### Films that contain cadmium and their ionisation energy, electron affinity and band gap

For 6 films that contain cadmium, the table gives the ionisation energy, electron affinity and band gap. The calculations used rSCAN as implemented in VASP 6.6.1. The structures used here had been relaxed with r2SCAN.

```
crystal           crystal structure   film  ionisation energy (eV)  electron affinity (eV)  band gap (eV)
CdCl2(001)                     Pnnm  3.9 Å                    8.28                     4.3           3.98
BeCd4Te3Se2(010)                 Cm  8.7 Å                    5.83                     3.9           1.97
CdPbSe2(10-10)               P6_3mc  7.3 Å                    5.57                     3.8           1.77
HgCdTe2(11-20)                 P3m1  9.2 Å                    5.50                     4.1           1.44
BaCdAsF(100)                 P4/nmm  6.6 Å                    3.68                     2.8           0.87
CdO(110)                zinc blende  7.2 Å                    5.93                     5.1           0.86
```

Of all entries, CdO(110) has the largest electron affinity (5.1 eV). BaCdAsF(100) has the smallest (2.8 eV). The electron affinity and the ionisation energy tend to rise together. Compare HgCdTe2(11-20) and BeCd4Te3Se2(010). The electron affinity is 4.1 eV for HgCdTe2(11-20) and 3.9 eV for BeCd4Te3Se2(010). The ionisation energy of HgCdTe2(11-20), 5.50 eV, is nevertheless lower than that of BeCd4Te3Se2(010), 5.83 eV.